## Worked example: maximum zone-centre phonon frequency without LO shift and density of states near the Fermi level of crystals that contain sulfur

We begin with a table of 15 crystals that contain sulfur, giving the maximum zone-centre phonon frequency without LO shift and density of states near the Fermi level of each as calculated with LDA in the program CP2K.

```
crystal    structure  max. phonon at Γ, no LO shift (cm⁻¹)  DOS within 0.2 eV of the Fermi level (states/eV per atom)
CrCS          Pmn2_1                                 851.6                                                       0.62
TiMoS4            Cm                                 412.9                                                       0.58
CuSbS2          P3m1                                 344.4                                                       0.60
Sn2TeSeS2       P3m1                                 313.4                                                       0.23
Al2TeS        P4/mmm                                 295.9                                                       0.34
CuS2            R-3m                                 292.7                                                       0.56
MnS        rock salt                                 280.1                                                       0.57
GaInS2        P4/mmm                                 255.7                                                       0.35
Ga2TeS        P4/mmm                                 201.2                                                       0.34
In2Te2S         R-3m                                 186.8                                                       0.40
Hg2TeS        P4/mmm                                 182.6                                                       0.46
Cd2TeS        P4/mmm                                 174.6                                                       0.26
CdSn3S4        Pm-3m                                 171.2                                                       0.16
ZnSn3S4        Pm-3m                                 156.3                                                       0.20
ZnS        rock salt                                 113.2                                                       0.26
```

The maximum zone-centre phonon frequency without LO shift and the density of states near the Fermi level broadly rise together: the crystals with a higher maximum zone-centre phonon frequency without LO shift are, for the most part, those with a higher density of states near the Fermi level. Compare Sn2TeSeS2 with Hg2TeS: Sn2TeSeS2 has the higher maximum zone-centre phonon frequency without LO shift, 313.4 cm⁻¹ as against 182.6 cm⁻¹, and yet its density of states near the Fermi level (0.23 states/eV per atom) is lower than that of Hg2TeS (0.46 states/eV per atom).